In this round I calculated Poisson's ratio, transverse speed of sound and longitudinal speed of sound for 10 crystals that contain tin using UPET 0.3.1 with PET-OMAD-S, and I list the values here. The mean atomic mass in the table is not a calculated result. It follows directly from the formula of each crystal.

| crystal | structure | Poisson's ratio | mean atomic mass (u) | transverse speed of sound (km/s) | longitudinal speed of sound (km/s) |
|---|---|---|---|---|---|
| Cu5AuSn4Bi2 | Cm | 0.3402 | 117.29 | 1.7 | 3.5 |
| InAuSn2 | P4mm | 0.4522 | 137.30 | 0.8 | 2.7 |
| ZrSn3O8 | R-3 | 0.3068 | 47.95 | 3.7 | 6.9 |
| Zn2GeSnAs4 | Pc | 0.2732 | 77.72 | 2.4 | 4.4 |
| Sn4PbS5 | I4/mmm | 0.3161 | 84.23 | 2.1 | 4.0 |
| SnSiO4 | I4_1/a | 0.3416 | 35.13 | 3.4 | 7.0 |
| SiGe10Sn | Pm | 0.2583 | 72.76 | 2.6 | 4.6 |
| NbSnC2 | R3m | 0.3619 | 58.91 | 2.7 | 5.8 |
| CuAu3Sn2 | Immm | 0.3855 | 148.65 | 1.4 | 3.2 |
| Cu2AgAuPd2Sn2 | Pm | 0.3835 | 110.27 | 1.6 | 3.7 |

Of the crystals in the table, ZrSn3O8 has the highest transverse speed of sound (3.7 km/s) and InAuSn2 the lowest transverse speed of sound (0.8 km/s). On the whole, a higher transverse speed of sound is mostly found in the crystals whose longitudinal speed of sound is higher. The trend fails for SnSiO4 and ZrSn3O8. SnSiO4 leads in longitudinal speed of sound, 7.0 km/s to 6.9 km/s, and yet its transverse speed of sound of 3.4 km/s is lower than the 3.7 km/s of ZrSn3O8. Among the crystals that contain gold, 4 in all, the transverse speed of sound averages 1.4 km/s, against 2.8 km/s for the others.